Below are the formation energy, volume per atom and density of 18 crystals of space group P-3m1. They were calculated, not measured. The method was PBE, and the program was GPAW. The mean atomic mass was taken from the formula. The calculations do not affect it.

| crystal | mean atomic mass (u) | formation energy (eV/atom) | volume per atom (Å³) | density (g/cm³) |
|---|---|---|---|---|
| NbAl4C4 | 27.65 | -0.215 | 11.516 | 3.99 |
| Zr2HfC3 | 66.16 | -0.958 | 12.869 | 8.54 |
| Ti4Al2CN | 33.93 | -0.949 | 13.640 | 4.13 |
| CuAuGe2 | 101.44 | 0.030 | 18.007 | 9.35 |
| CsRb2Sn3I9 | 120.14 | -1.044 | 49.170 | 4.06 |
| ZrRuN2 | 55.08 | -0.357 | 11.101 | 8.24 |
| LaLuSc2O6 | 49.98 | -3.439 | 14.323 | 5.79 |
| ZrHfTaN3 | 82.11 | -1.436 | 11.499 | 11.86 |
| Ti2NbN3 | 38.44 | -1.470 | 9.984 | 6.39 |
| Nb2GaAsS4 | 57.34 | -0.768 | 19.797 | 4.81 |
| Ni3AuSn2 | 101.74 | -0.118 | 15.302 | 11.04 |
| TiMoN2 | 42.96 | -0.957 | 9.880 | 7.22 |
| NiAu2PdSn4 | 129.24 | -0.293 | 21.103 | 10.17 |
| GaCu6Sn | 71.21 | -0.040 | 13.741 | 8.61 |
| Fe5CoTe6 | 91.98 | 0.039 | 18.428 | 8.29 |
| SiGe2 | 57.78 | 0.019 | 22.681 | 4.23 |
| In3Pd2 | 111.46 | -0.470 | 20.618 | 8.98 |
| Nb2MoN3 | 53.96 | -0.679 | 10.534 | 8.51 |

In most pairs of crystals, the one with the larger volume per atom also has the higher mean atomic mass. SiGe2 does not fit this pattern when set beside Ni3AuSn2. Its volume per atom is larger, 22.681 Å³ against 15.302 Å³. Its mean atomic mass is lower, 57.78 u against 101.74 u.

The tendency also fails for LaLuSc2O6 relative to ZrHfTaN3. Here LaLuSc2O6 is the crystal with the larger volume per atom, 14.323 Å³ as opposed to 11.499 Å³. Its mean atomic mass, however, is lower than that of ZrHfTaN3, with 49.98 u as opposed to 82.11 u. Compare NbAl4C4 with ZrHfTaN3. Their volumes per atom nearly match, 11.516 Å³ against 11.499 Å³. Their mean atomic masses, 27.65 u and 82.11 u, are clearly apart. The volume per atom ranges from 9.880 Å³ for TiMoN2 to 49.170 Å³ for CsRb2Sn3I9. Taken together, the 4 crystals that contain tin average 24.829 Å³ in volume per atom. The remaining crystals average 14.634 Å³.